For 10 crystals that contain selenium, the Poisson's ratio and effective hole mass listed here were calculated with PBE+D3(BJ), using GPAW.

| crystal | structure | Poisson's ratio | hole mass (mₑ) |
|---|---|---|---|
| Ga2TeSe | P3m1 | 0.24 | 0.12 |
| InSe | P6_3/mmc | 0.28 | 0.13 |
| GaInSe2 | P-3m1 | 0.26 | 0.15 |
| Ga4TeSe3 | P3m1 | 0.24 | 0.15 |
| Ga3InSe4 | P3m1 | 0.26 | 0.17 |
| Cu2WSe2S2 | Fmm2 | 0.22 | 0.70 |
| MoTeSe | P-6m2 | 0.19 | 0.79 |
| W3MoTe2Se6 | Pmm2 | 0.19 | 0.98 |
| MoTeSe | R3m | 0.22 | 1.06 |
| MoTeSe | Pm | 0.21 | 1.31 |

- Where the Poisson's ratio is higher, the effective hole mass is usually smaller.
- One exception is GaInSe2: its Poisson's ratio is higher than that of Ga2TeSe (0.26 against 0.24), yet its effective hole mass, 0.15 mₑ, is larger than that of Ga2TeSe, 0.12 mₑ.
- Among the 3 crystals that contain indium, the mean Poisson's ratio is 0.27, compared with 0.22 for the remaining ones.